Elastic constant C11 and formation energy of selected crystals of space group I-4

Using UPET at the PET-OMAD-S level, the elastic constant C11 and formation energy were obtained for 8 crystals of space group I-4. They are listed below.

| crystal | C11 (GPa) | formation energy (eV/atom) |
|---|---|---|
| In2CdSe4 | 39.42 | -0.5357 |
| Ga2CdSe4 | 52.00 | -0.5876 |
| Al2CdSe4 | 53.32 | -0.7692 |
| Ga2HgS4 | 56.37 | -0.5827 |
| LiIn2AgS4 | 58.77 | -0.6917 |
| Al2CdS4 | 61.47 | -0.9729 |
| Ca2TiGeAs4 | 106.29 | -0.5722 |
| Al5AsP4 | 125.31 | -0.5403 |

Al5AsP4 has the highest elastic constant C11 in the table (125.31 GPa) and In2CdSe4 the lowest (39.42 GPa). The formation energy and the elastic constant C11 appear unrelated for these crystals. Crystals that contain cadmium (4 of them) have an average elastic constant C11 of 51.55 GPa, and the others one of 86.69 GPa.